C-axis Drude plasma energy, elastic constant C11, maximum zone-centre phonon frequency without LO shift and elastic constant C12 of crystals that contain lithium from calculation

Collected here are the c-axis Drude plasma energy, elastic constant C11, maximum zone-centre phonon frequency without LO shift and elastic constant C12 of 8 crystals that contain lithium. None of the values is taken from experiment, since each was obtained in a PBEsol calculation with VASP.

| crystal | structure | c-axis Drude plasma energy (eV) | C11 (GPa) | max. phonon at Γ, no LO shift (cm⁻¹) | C12 (GPa) |
|---|---|---|---|---|---|
| LiIr | WC type | 0.515 | 418.7 | 454 | 207.06 |
| LiPt | WC type | 3.382 | 313.8 | 436 | 134.00 |
| LiPd | WC type | 3.481 | 190.5 | 416 | 92.33 |
| LiPt5 | P6/mmm | 5.070 | 261.1 | 253 | 122.34 |
| Li3Ga2 | R-3m | 5.211 | 112.9 | 407 | 13.66 |
| Li2Ag | P6/mmm | 6.785 | 53.7 | 408 | 26.27 |
| LiInPt2 | P4/mmm | 7.838 | 214.4 | 384 | 124.24 |
| LiCu2 | P6/mmm | 8.534 | 157.4 | 361 | 78.21 |

The c-axis Drude plasma energy spans a range from 0.515 eV for LiIr up to 8.534 eV for LiCu2. Crystals with a higher c-axis Drude plasma energy tend to have a lower maximum zone-centre phonon frequency without LO shift, although the trend is not strict. One pair that departs from this trend is Li2Ag and LiPt5. Although the c-axis Drude plasma energy of Li2Ag is higher (6.785 eV compared with 5.070 eV), its maximum zone-centre phonon frequency without LO shift of 408 cm⁻¹ is higher than the 253 cm⁻¹ found for LiPt5.